# Crystals that contain scandium, band gaps

I calculated the band gaps of 12 crystals that contain scandium with PBE in GPAW, and the table below lists the results. Before these calculations I relaxed the structures with PBEsol. I did not calculate the mean atomic mass. It comes from the chemical formula alone.

| crystal | structure | mean atomic mass (u) | band gap (eV) |
|---|---|---|---|
| ScAlO3 | R3c | 23.99 | 4.70 |
| Mg2Sc2AlGaO8 | Pm | 25.94 | 3.76 |
| ScAl3N4 | Cm | 22.74 | 3.68 |
| KScTi2O6 | Amm2 | 27.58 | 2.47 |
| Ba2LiScO4 | P4/mmm | 48.82 | 1.90 |
| MgSc2SnO6 | P-6m2 | 32.89 | 1.36 |
| ScIn2Cu3O6 | C2/m | 46.77 | 1.14 |
| YSc2InN4 | P2/m | 43.71 | 0.81 |
| ScNi2Si2 | I4/mmm | 43.70 | 0.00 |
| Sc2GaAs2P | P-6m2 | 56.74 | 0.00 |
| ScNbGa2 | P4/mmm | 69.33 | 0.00 |
| Sr2Sc2As2C | P-6m2 | 61.00 | 0.00 |

I get a mean band gap of 4.05 eV for the 3 crystals that contain aluminium and 0.85 eV for the remaining ones. On the whole, the band gap is smaller where the mean atomic mass is higher. An exception I find is Ba2LiScO4, whose mean atomic mass (48.82 u) is higher than that of ScNi2Si2 (43.70 u) while its band gap (1.90 eV) is larger than that of ScNi2Si2 (0.00 eV). Some of these crystals exist only on paper, and calculations like these do not show which of them can be made.